Below are the gap between filled and empty levels and maximum atomic spin moment of 12 point defects in crystals that contain oxygen. All values were calculated with r2SCAN in Quantum ESPRESSO. The structures had been relaxed beforehand with PBE.

<table>
<tr><th>crystal</th><th>crystal structure</th><th>defect</th><th>gap between filled and empty levels (eV)</th><th>max. spin moment of an atom (μB)</th></tr>
<tr><td>Li2NbMn3O8</td><td>C2/m</td><td>Li vacancy, cell of 27 atoms</td><td>0.0</td><td>3.31</td></tr>
<tr><td>HfTi3O8</td><td>Cmmm</td><td>Nb-doped, cell of 24 atoms</td><td>0.0</td><td>0.17</td></tr>
<tr><td>YAlO3</td><td>P3m1</td><td>16.7% N</td><td>0.0</td><td>0.71</td></tr>
<tr><td>BaSrTi2O6</td><td>Amm2</td><td>16.7% N</td><td>0.0</td><td>0.64</td></tr>
<tr><td>LiCoO2</td><td>R-3m</td><td>Cl-doped, cell of 28 atoms</td><td>0.0</td><td>0.40</td></tr>
<tr><td>Na5ReO6</td><td>C2/m</td><td>20% Mg</td><td>0.1</td><td>0.50</td></tr>
<tr><td>MgSiO3</td><td>C2/m</td><td>Ag-doped, cell of 30 atoms</td><td>0.3</td><td>0.39</td></tr>
<tr><td>MgZn2CdO4</td><td>Pm</td><td>Au-doped, cell of 32 atoms</td><td>0.5</td><td>0.29</td></tr>
<tr><td>HfO2</td><td>P4_2/nmc</td><td>25% N, +1% biaxial strain in the (001) plane</td><td>1.0</td><td>0.67</td></tr>
<tr><td>TiSiO4</td><td>I4_1md</td><td>25% V</td><td>1.2</td><td>0.85</td></tr>
<tr><td>ZrHfSi2O8</td><td>I-4m2</td><td>12.5% N</td><td>1.4</td><td>0.56</td></tr>
<tr><td>SiCO4</td><td>C222_1</td><td>12.5% N</td><td>2.1</td><td>0.45</td></tr>
</table>

The gap between filled and empty levels and the maximum atomic spin moment did not appear to be related in any clear way here. Of all entries, the maximum atomic spin moment was largest for the Li vacancy in Li2NbMn3O8 (3.31 μB) and smallest for Nb-doped HfTi3O8 (0.17 μB).